The table lists effective electron mass and refractive index for 13 crystals that contain oxygen, calculated with r2SCAN+D3(BJ)-ATM in the unnamed plane-wave code. The mean atomic mass is not a calculated result but follows from the formula.

```
crystal             electron mass (mₑ)  mean atomic mass (u)  long-wavelength refractive index
CaInAsO (P6_3mc)                  0.18                 61.45                             2.649
SiGeSn2O8 (I-4m2)                 0.25                 38.84                             1.951
MgZn3SiSnO8 (R3m)                 0.29                 35.37                             1.962
LuGaO3 (R-3c)                     0.40                 58.54                             2.061
LaLuGa2O6 (R32)                   0.44                 54.93                             2.107
TeSeO6 (R-3)                      0.49                 37.82                             2.309
Ca2ScTaO6 (Fm-3m)                 0.56                 40.21                             2.074
BaCaScTaO6 (F-43m)                0.58                 49.93                             2.106
Ca2PH3O6 (P-62m)                  0.58                 17.51                             1.733
LiScO2 (P6_3/mmc)                 0.60                 20.97                             1.859
Sr2HfSiO6 (Fm-3m)                 0.73                 47.78                             1.983
Y2InCu3O6 (C2/m)                  0.75                 48.27                             2.185
Y2TaNbO8 (C2)                     3.15                 48.30                             2.097
```

No crystal in the table exceeds Y2TaNbO8 in effective electron mass (3.15 mₑ), and none falls below CaInAsO (0.18 mₑ). A plot of mean atomic mass against effective electron mass for these crystals would show scatter rather than a trend. The 3 crystals that contain tantalum have a mean effective electron mass of 1.43 mₑ, the others one of 0.47 mₑ.